**Results for crystals of space group P3m1 that contain nitrogen: lattice parameter a and band gap**

For 15 crystals of space group P3m1 that contain nitrogen, the lattice parameter a and band gap were calculated with LDA using GPAW 26.7.0, and the results are given below.

| crystal | a (Å) | band gap (eV) |
|---|---|---|
| InBAsN | 2.67 | 0.00 |
| CrMoN2 | 2.74 | 0.00 |
| AlB2PN2 | 2.95 | 0.00 |
| B2AsN | 2.96 | 0.00 |
| ZnGeN2 | 3.14 | 0.00 |
| Al5InN6 | 3.15 | 1.60 |
| Ga3SbN2 | 3.16 | 0.00 |
| ZrZnN2 | 3.23 | 2.08 |
| In3BN4 | 3.29 | 0.29 |
| ScAlN2 | 3.31 | 3.27 |
| AlIn5PN5 | 3.50 | 0.00 |
| AlGaAsN | 3.54 | 0.00 |
| Al3AsPN | 3.63 | 0.00 |
| AlSbAsN | 3.90 | 0.00 |
| In6SbAs3N2 | 4.01 | 0.00 |

Of all entries, In6SbAs3N2 has the largest lattice parameter a, at 4.01 Å, and InBAsN the smallest, at 2.67 Å. In this table, the band gap does not follow the lattice parameter a in any clear way. Although the lattice parameter a is almost equal for In3BN4 and ScAlN2, at 3.29 Å and 3.31 Å, the band gap differs markedly: 0.29 eV for In3BN4 against 3.27 eV for ScAlN2. Band gaps calculated with LDA are usually smaller than measured ones.